The table lists the maximum atomic spin moment and gap between filled and empty levels of 7 point defects in crystals that contain oxygen, calculated with B3LYP in VASP 6.6.1. A relaxation with PBE preceded these calculations and supplied the crystal structures.

\begin{tabular}{lrrrr}
\hline
crystal & crystal structure & defect & max. spin moment of an atom (μB) & gap between filled and empty levels (eV) \\
\hline
Cs2O & R-3m & Cs vacancy, cell of 35 atoms & 0.241 & 0.8 \\
TiO2 & C222\_1 & H-doped, cell of 36 atoms & 0.196 & 0.9 \\
Si2N2O & Cmc2\_1 & 25\% Bi & 0.244 & 1.5 \\
HfTi2GeO8 & P2/m & O vacancy (next to 1 Hf and 2 Ti), cell of 23 atoms & 0.448 & 1.6 \\
ZrO2 & P2\_1/c & 25\% Nb & 0.806 & 1.9 \\
ScBiO3 & R3c & Mn-doped, cell of 30 atoms & 3.692 & 3.4 \\
Ti3MnO8 & P6\_3mc & Sn-doped, cell of 24 atoms & 2.975 & 3.8 \\
\hline
\end{tabular}

Of all entries, the largest gap between filled and empty levels belongs to Sn-doped Ti3MnO8 (3.8 eV) and the smallest gap between filled and empty levels to the Cs vacancy in Cs2O (0.8 eV). Where the gap between filled and empty levels is larger, the maximum atomic spin moment is usually larger too. Take H-doped TiO2 and the Cs vacancy in Cs2O. The gap between filled and empty levels of H-doped TiO2 is larger, 0.9 eV against 0.8 eV, but its maximum atomic spin moment, 0.196 μB, is smaller than that of the Cs vacancy in Cs2O, 0.241 μB.